The minimum direct gap, mean nearest-neighbour distance and effective hole mass reported here for 6 crystals of two elements are calculated values. I obtained them with PBE, as implemented in Quantum ESPRESSO 7.5, and list them in the table.

| crystal | minimum direct gap (eV) | mean nearest-neighbour distance (Å) | hole mass (mₑ) |
|---|---|---|---|
| Zr8O13 (R-3) | 0.8 | 2.11 | 0.66 |
| TiO2 (Pbca) | 2.4 | 1.89 | 1.52 |
| Si3Sn (P3) | 0.4 | 2.43 | 0.19 |
| IrF3 (R-3c) | 1.1 | 2.03 | 2.22 |
| Si11Ge (P-4m2) | 0.7 | 2.37 | 0.21 |
| CuCl (zinc blende) | 0.5 | 2.35 | 0.79 |

At 2.43 Å, the mean nearest-neighbour distance of Si3Sn is the largest in the table. The smallest mean nearest-neighbour distance, 1.89 Å, belongs to TiO2. I observe a general tendency for the minimum direct gap to be smaller in crystals whose mean nearest-neighbour distance is larger, with some exceptions. I find a departure from this tendency in Si11Ge and CuCl. The mean nearest-neighbour distance is 2.37 Å for Si11Ge and 2.35 Å for CuCl, so it is larger for Si11Ge, yet the minimum direct gap of Si11Ge, 0.7 eV, is larger than the 0.5 eV of CuCl.